For 9 films with (010) faces, the mean nearest-neighbour distance, band gap and surface energy were calculated with PBEsol in the unnamed code, and the results are collected in the table.

<table>
<tr><th>crystal</th><th>crystal structure</th><th>film</th><th>mean nearest-neighbour distance (Å)</th><th>band gap (eV)</th><th>surface energy (J/m²)</th></tr>
<tr><td>Bi2Sb2Te5S(010)</td><td>Cm</td><td>8.5 Å</td><td>2.75</td><td>0.77</td><td>0.34</td></tr>
<tr><td>AlIn4Sb5(010)</td><td>Cm</td><td>4.6 Å</td><td>2.73</td><td>1.12</td><td>0.40</td></tr>
<tr><td>LaAs2(010)</td><td>P2_1/c</td><td>13.7 Å</td><td>2.65</td><td>0.00</td><td>0.81</td></tr>
<tr><td>ZnCdTe2(010)</td><td>Cm</td><td>6.6 Å</td><td>2.64</td><td>1.55</td><td>0.31</td></tr>
<tr><td>NaLi2Sc3N3Cl3(010)</td><td>Cm</td><td>5.0 Å</td><td>2.07</td><td>2.12</td><td>1.02</td></tr>
<tr><td>MgZnO2(010)</td><td>Pmc2_1</td><td>11.2 Å</td><td>1.93</td><td>1.74</td><td>1.30</td></tr>
<tr><td>ScAlN2(010)</td><td>Pna2_1</td><td>13.7 Å</td><td>1.91</td><td>2.38</td><td>1.86</td></tr>
<tr><td>SiGeO4(010)</td><td>Cmmm</td><td>6.1 Å</td><td>1.78</td><td>2.54</td><td>0.89</td></tr>
<tr><td>CN(010)</td><td>Pnnm</td><td>10.6 Å</td><td>1.41</td><td>0.00</td><td>2.11</td></tr>
</table>

- The surface energy and the mean nearest-neighbour distance broadly move in opposite directions: where the surface energy is higher, the mean nearest-neighbour distance is mostly smaller.
- The trend does not hold everywhere. Compared with ZnCdTe2(010), AlIn4Sb5(010) has a higher surface energy (0.40 J/m² against 0.31 J/m²), but its mean nearest-neighbour distance is larger (2.73 Å against 2.64 Å).
- The same holds for MgZnO2(010) and SiGeO4(010): although MgZnO2(010) has a higher surface energy, 1.30 J/m² compared with 0.89 J/m², its mean nearest-neighbour distance (1.93 Å) is larger than that of SiGeO4(010) (1.78 Å).
- On average, the surface energy is 1.66 J/m² for the 3 crystals that contain nitrogen and 0.68 J/m² for the rest.
- Among these crystals, the surface energy is highest for CN(010) and lowest for ZnCdTe2(010), at 2.11 J/m² and 0.31 J/m² respectively.